Calculated distance to the site's neighbours and change in volume per atom for point defects in crystals that contain germanium

All values in the table come from MACE-MPA-0 calculations in MACE, and they cover the distance to the site's neighbours and change in volume per atom of 10 point defects in crystals that contain germanium.

```
crystal     crystal structure                                                                defect  mean distance to neighbours (Å)  change in volume (%)
Ge5C                    P-62m                                                              16.7% As                           1.9449                  3.21
Si3Ge                    Pmm2                                                              11.1% Ga                           2.4200                  1.92
Si3Ge5                     Cm                                                               16.7% P                           2.4217                 -1.25
SiGe                      R3m  Ga-doped, +2.4% biaxial strain in the (0001) plane, cell of 32 atoms                           2.4601                  0.26
Si3Ge3Sn2                P3m1                                            Mn-doped, cell of 32 atoms                           2.4821                 -0.44
GeSn                 wurtzite                                            Ga-doped, cell of 36 atoms                           2.5151                 -0.68
Si3Ge2                   C2/m                                            Mg-doped, cell of 30 atoms                           2.5537                  2.10
Si2GeSn                 P-4m2                                                                25% Al                           2.5915                  2.63
W3MoSi4Ge4               I4mm                                                                 5% In                           2.7614                  0.94
Mo4Si3Ge5                  Pm                                                                10% As                           2.8198                  0.07
```

As far as this table goes, knowing the distance to the site's neighbours tells you little about the change in volume per atom. Although Si3Ge with 11.1% Ga and Si3Ge5 with 16.7% P are nearly matched in distance to the site's neighbours (2.4200 Å and 2.4217 Å), their change in volume per atom is quite different, 1.92 % for Si3Ge with 11.1% Ga and -1.25 % for Si3Ge5 with 16.7% P. Looking at change in volume per atom, Ge5C with 16.7% As comes out highest at 3.21 % and Si3Ge5 with 16.7% P lowest at -1.25 %.